Formation energies of crystals of space group Immm: Calculated Values

For 18 crystals of space group Immm, the formation energies were calculated with PBEsol using GPAW 26.7.0, and the table gives the results. The mean atomic mass column is derived from each formula rather than computed.

| crystal | formation energy (eV/atom) | mean atomic mass (u) |
|---|---|---|
| Sc2AlN3 | −1.7355 | 26.49 |
| Sc3NiC4 | −0.5285 | 30.20 |
| K3Na2Cl5 | −1.9270 | 34.05 |
| Ti4NbN5 | −1.7677 | 35.44 |
| V2MoSnO8 | −2.0490 | 37.04 |
| GeSn3O8 | −1.7350 | 46.40 |
| Hf2SiGeO8 | −2.7567 | 48.81 |
| BaY2PdO5 | −2.5625 | 55.73 |
| Zr2Hf2TiN5 | −1.8970 | 65.73 |
| HfTaB4 | −0.9031 | 67.11 |
| TaNb2CN2 | −1.0130 | 67.80 |
| Sr2Hf2SiCl5 | −1.5984 | 73.76 |
| AlSb | 0.0230 | 74.37 |
| NiCu2Rh2 | 0.0766 | 78.32 |
| Al2GaInTe3Se | −0.2712 | 87.53 |
| Ni2W3 | 0.1324 | 133.78 |
| NiIr2 | −0.0090 | 147.71 |
| ReW3 | 0.0474 | 184.43 |

Where the mean atomic mass is higher, the formation energy is usually higher too. Zr2Hf2TiN5 and Sc3NiC4 run against this tendency: Zr2Hf2TiN5 has the higher mean atomic mass (65.73 u against 30.20 u), yet its formation energy is lower, −1.8970 eV/atom against −0.5285 eV/atom.